For 8 films that contain magnesium, we calculated the band gap, ionisation energy and electron affinity with PBEsol+D3(BJ) in SIESTA, and the results are collected below. The geometries used here come from an earlier relaxation with PBE.

```
crystal            crystal structure    film  band gap (eV)  ionisation energy (eV)  electron affinity (eV)
MgBe3O4(010)                      Cm   5.7 Å           4.40                     6.2                    1.75
Mg2ZnO3(010)                    Immm   6.4 Å           2.52                     4.9                    2.42
Mg2SeS(11-20)                    R3m  10.3 Å           2.82                     6.1                    3.25
MgPbO2(100)                   P4/nmm   6.4 Å           2.10                     5.4                    3.31
MgZn3Se2S2(11-20)               P3m1   8.0 Å           2.53                     6.1                    3.54
MgZn3O4(11-20)                  P3m1   6.6 Å           1.92                     5.9                    3.99
MgZn2CdO4(11-20)                P3m1   5.0 Å           1.64                     5.7                    4.07
MgSnAs2(110)                   I-42d   4.3 Å           1.24                     5.4                    4.17
```

The electron affinity is largest for MgSnAs2(110) and smallest for MgBe3O4(010), at 4.17 eV and 1.75 eV respectively. On the whole, crystals with a larger electron affinity have a smaller band gap, though the trend is not strict. This does not hold for Mg2SeS(11-20) and Mg2ZnO3(010). The electron affinity of Mg2SeS(11-20) is larger (3.25 eV against 2.42 eV), but its band gap of 2.82 eV is larger than the 2.52 eV of Mg2ZnO3(010).